Each row gives the calculated elastic constant C33 and Young's modulus of one of 8 crystals of space group P4_2/mnm (PBE, the unnamed code).

| crystal | C33 (GPa) | Young's modulus (GPa) |
|---|---|---|
| In2MoO6 | 332 | 175.51 |
| Li2MnF6 | 100 | 69.27 |
| Ga2MoO6 | 396 | 230.74 |
| AlW2 | 484 | 312.54 |
| ZrO2 | 436 | 239.85 |
| V2Al | 272 | 210.41 |
| MoO2 | 455 | 249.00 |
| Al2MoO6 | 467 | 307.24 |

AlW2 has the highest elastic constant C33 in the table, 484 GPa, and Li2MnF6 the lowest, 100 GPa. In most pairs of crystals, the one with the higher elastic constant C33 also has the higher Young's modulus. Compare In2MoO6 and V2Al: the elastic constant C33 is 332 GPa against 272 GPa, so higher for In2MoO6, but the Young's modulus of In2MoO6, 175.51 GPa, is lower than the 210.41 GPa of V2Al. Down one group (Al2MoO6 467 GPa, Ga2MoO6 396 GPa, In2MoO6 332 GPa), the elastic constant C33 decreases at every step. For the 5 crystals that contain oxygen, the elastic constant C33 averages 417 GPa. For the others it averages 285 GPa.